### Computed effective electron mass and band gap for a set of crystals of three elements

Using r2SCAN as implemented in Quantum ESPRESSO 7.5, we computed the effective electron mass and band gap of 6 crystals of three elements, and the table shows them side by side. The atomic positions and cell shapes were taken from PBEsol relaxations done beforehand.

| crystal | structure | electron mass (mₑ) | band gap (eV) |
|---|---|---|---|
| VCoSi | half-Heusler | 0.378 | 0.80 |
| CrCuS2 | R-3m | 0.679 | 1.18 |
| ScAlP2 | P3m1 | 0.772 | 1.99 |
| CsCdBr3 | P6_3/mmc | 0.330 | 3.44 |
| ZnBeS2 | P3m1 | 0.466 | 3.57 |
| BaIF | P4/nmm | 0.468 | 4.55 |

Across the table, band gaps run from 0.80 eV for VCoSi to 4.55 eV for BaIF. In this table, band gap and effective electron mass show no clear relation.